Here are the Poisson's ratio, Young's modulus and bulk modulus of 12 crystals of space group Pmn2_1, as obtained from SevenNet-l3i5 calculations with SevenNet.

\begin{tabular}{lrrr}
\hline
crystal & Poisson's ratio & Young's modulus (GPa) & bulk modulus (GPa) \\
\hline
SrSn2PbO6 & 0.296 & 175 & 142.9 \\
Ti2NiPtSi2 & 0.331 & 177 & 175.0 \\
TiWO5 & 0.335 & 143 & 144.2 \\
TiMoSi2 & 0.335 & 168 & 169.7 \\
La2SeSO & 0.340 & 58 & 60.2 \\
ZrNbO4 & 0.355 & 174 & 199.1 \\
NiRuGe2 & 0.363 & 132 & 161.0 \\
ZnAg2SiS4 & 0.365 & 47 & 58.7 \\
InNi2Bi & 0.385 & 68 & 98.3 \\
Ni2PI & 0.385 & 51 & 73.3 \\
LuTaO4 & 0.404 & 61 & 106.2 \\
PdPtGe2 & 0.404 & 70 & 120.7 \\
\hline
\end{tabular}

Of all entries, ZrNbO4 has the highest bulk modulus (199.1 GPa), while the bulk modulus of ZnAg2SiS4 is lowest (58.7 GPa). There is a tendency for the Young's modulus to be higher where the bulk modulus is higher. The trend breaks for TiMoSi2 and SrSn2PbO6. Although TiMoSi2 has the higher bulk modulus of the two (169.7 GPa and 142.9 GPa), its Young's modulus is lower, at 168 GPa against 175 GPa. Split the table into the 3 crystals that contain titanium and the others: the mean bulk modulus is 163.0 GPa for the first group and 113.4 GPa for the second.